# Calculated distance to the site's neighbours and change in volume per atom of point defects in crystals that contain oxygen

This table presents the distance to the site's neighbours and change in volume per atom of 15 point defects in crystals that contain oxygen. The values were computed with MACE-MPA-0 using MACE.

```
crystal    crystal structure                                                              defect  mean distance to neighbours (Å)  change in volume (%)
Sc6In2O                Fm-3m                                          Cd-doped, cell of 36 atoms                             3.19                -0.295
Sr2ZrTiO6               I4/m                                          La-doped, cell of 30 atoms                             2.84                -0.021
HfTiPb2O6               I4mm                                                            12.5% Bi                             2.64                -0.002
ScZnInO4                 R3m                                          Pb-doped, cell of 28 atoms                             2.27                 3.691
Mg3Zn2O5                R-3m                                          In-doped, cell of 40 atoms                             2.20                 2.607
MgZnO2                  R-3m                                          Ga-doped, cell of 28 atoms                             2.09                 0.721
WO3                   P4/nmm                                                            12.5% Hf                             2.03                 1.877
TiO2                P4_2/mnm                                          Pd-doped, cell of 24 atoms                             2.02                 0.725
RhAgO2                  R-3m                                                            14.3% Mn                             2.00                -0.044
Mg3GaInO6                R3m                                           N-doped, cell of 33 atoms                             1.99                -0.300
TaNbO5                  Immm                                           W-doped, cell of 28 atoms                             1.99                 0.070
La2ScAlO6                R-3                                          Ti-doped, cell of 40 atoms                             1.99                -1.567
LiAlO2                  R-3m  Ge-doped, +1% biaxial strain in the (0001) plane, cell of 52 atoms                             1.93                -0.068
YAlO3                   R-3c                                                             8.33% N                             1.92                 0.899
RuWO5                   Amm2                      5% N, +0.75% biaxial strain in the (100) plane                             1.87                 0.046
```

The change in volume per atom is largest for Pb-doped ScZnInO4, with 3.691 %, and smallest for Ti-doped La2ScAlO6, with -1.567 %. The values of the distance to the site's neighbours and the change in volume per atom vary independently of each other in this table, as far as can be seen. A similar distance to the site's neighbours does not imply a similar change in volume per atom: Pd-doped TiO2 and Ti-doped La2ScAlO6 have distances to the site's neighbours of 2.02 Å and 1.99 Å but changes in volume per atom of 0.725 % and -1.567 %.